Results for films that contain aluminium: work function and density of states near the Fermi level

The following values of work function and density of states near the Fermi level were obtained from BEEF-vdW calculations in VASP for 7 films that contain aluminium. The crystal structures had been relaxed with r2SCAN before these calculations.

```
crystal           crystal structure    film  work function (eV)  DOS within 0.2 eV of the Fermi level (states/eV per atom)
Zr3AlIn2(110)                P4/mmm   4.4 Å                 3.9                                                      1.963
Ti5AlSb2(101)                I4/mcm  11.5 Å                 4.0                                                      1.186
Al5Co2NiIr2(110)               P2/m   7.9 Å                 4.6                                                      0.605
Al2Pt(311)             antifluorite   7.1 Å                 4.7                                                      0.531
Ta2AlC(10-10)              P6_3/mmc  13.3 Å                 4.4                                                      0.474
AlWO4(010)                   P2_1/c   9.0 Å                 5.0                                                      0.426
LaAlSi2(11-20)                P-3m1  10.4 Å                 3.8                                                      0.371
```

There is no clear tendency linking the work function to the density of states near the Fermi level here. Of all crystals listed, AlWO4(010) has the largest work function (5.0 eV), while LaAlSi2(11-20) has the smallest (3.8 eV).